Calculated band gaps for crystals that contain oxygen

The table lists the band gaps of 6 crystals that contain oxygen, calculated with PBE in VASP 6.6.1. All structures had previously been relaxed with PBEsol. Mean atomic masses are taken from the chemical formulas, not from the calculations.

```json
[
  {"crystal": "MgTc4O8", "structure": "R-3m", "mean atomic mass (u)": 41.56, "band gap (eV)": 0.0},
  {"crystal": "HgPdPb2O4", "structure": "P4/mmm", "mean atomic mass (u)": 98.18, "band gap (eV)": 0.0},
  {"crystal": "Ba2TaBiO6", "structure": "P4/mmm", "mean atomic mass (u)": 76.06, "band gap (eV)": 0.0},
  {"crystal": "AuAsO2", "structure": "R-3m", "mean atomic mass (u)": 75.97, "band gap (eV)": 0.3},
  {"crystal": "MgZrAl2O6", "structure": "P4/mmm", "mean atomic mass (u)": 26.55, "band gap (eV)": 2.0},
  {"crystal": "LaYV2O8", "structure": "I-4m2", "mean atomic mass (u)": 38.14, "band gap (eV)": 3.0}
]
```

There is an inverse tendency: where the mean atomic mass is higher, the band gap is usually smaller. The tendency does not hold for AuAsO2 and MgTc4O8. Although AuAsO2 has a higher mean atomic mass (75.97 u against 41.56 u), its band gap is larger (0.3 eV against 0.0 eV).